**Maximum atomic spin moment and maximum gap near the Fermi level of point defects in crystals that contain sulfur**

Here are calculated maximum atomic spin moment and maximum gap near the Fermi level for 8 point defects in crystals that contain sulfur. The calculations were done with HSE06@PBE in GPAW. Structure relaxation was done earlier with r2SCAN+D3(BJ), and I kept those structures here.

```
crystal      crystal structure                                                      defect  max. spin moment of an atom (μB)  max. gap near the Fermi level (eV)
BiSBr                     Pnma                          S-on-Br antisite, cell of 24 atoms                             0.376                                1.36
BiSI                      Pnma                                  Te-doped, cell of 24 atoms                             0.308                                1.14
SbSI                      Pnma                                  Te-doped, cell of 24 atoms                             0.295                                1.16
Ga2SeS                   P-6m2  S-on-Ga antisite (next to 1 Ga and 3 Se), cell of 32 atoms                             0.230                                1.04
Sn4SeS7                   P3m1                                   P-doped, cell of 36 atoms                             0.215                                0.83
BiSCl                     Pnma                                                    12.5% Sb                             0.168                                1.04
Hg3Bi2S2Cl8               C2/m                                                    16.7% Pb                             0.158                                3.18
GeS2                      Ibam                                  Bi-doped, cell of 36 atoms                             0.118                                1.42
```

In this set, maximum atomic spin moment and maximum gap near the Fermi level do not seem to be related in any clear way. Of all entries, the S-on-Br antisite in BiSBr has the largest maximum atomic spin moment, at 0.376 μB, and Bi-doped GeS2 has the smallest, at 0.118 μB.